### Calculated volumes per atom for crystals that contain tellurium

VASP 6.6.1 calculations with PBE gave the volumes per atom of the 14 crystals that contain tellurium set out in the table. The mean atomic mass given in the table is simply taken from the formula of each crystal.

```
crystal       structure  mean atomic mass (u)  volume per atom (Å³)
KTeSeO6            Imma                  38.0                14.511
CsTeSeO6           Imma                  48.4                14.932
ScBiTeO2           I4mm                  82.7                18.669
Cd2TeS             R-3m                  96.1                24.729
NbAu3Te2S2         Cmm2                 125.4                26.725
Cd4TeS3            Pmm2                  84.2                28.351
LaTaTe           P4/nmm                 149.2                29.621
MnZnTe2             R3m                  93.9                30.809
Cd2Hg2TeSe2S       Cmm2                 118.0                30.823
InCuTe2           I-42d                 108.4                31.296
Mn5HgTe6           P3m1                 103.4                33.066
LaSbTe3          P2_1/m                 128.7                33.528
YSbTe4            P-6m2                 120.2                34.261
Ba2CuTe3            P-6                 120.2                49.552
```

- Volume per atom runs from 14.511 Å³ for KTeSeO6 up to 49.552 Å³ for Ba2CuTe3.
- By and large, the volume per atom rises with the mean atomic mass. Crystals whose mean atomic mass is higher tend to have a volume per atom that is larger.
- NbAu3Te2S2 goes against this: its mean atomic mass is higher than that of Mn5HgTe6 (125.4 u against 103.4 u), yet its volume per atom is smaller (26.725 Å³ against 33.066 Å³).
- Mean volume per atom: 16.037 Å³ for the 3 crystals that contain oxygen, 32.069 Å³ for all the others.
- Cd2Hg2TeSe2S and Ba2CuTe3 have almost the same mean atomic mass (118.0 u and 120.2 u), yet their values of volume per atom differ clearly: 30.823 Å³ against 49.552 Å³.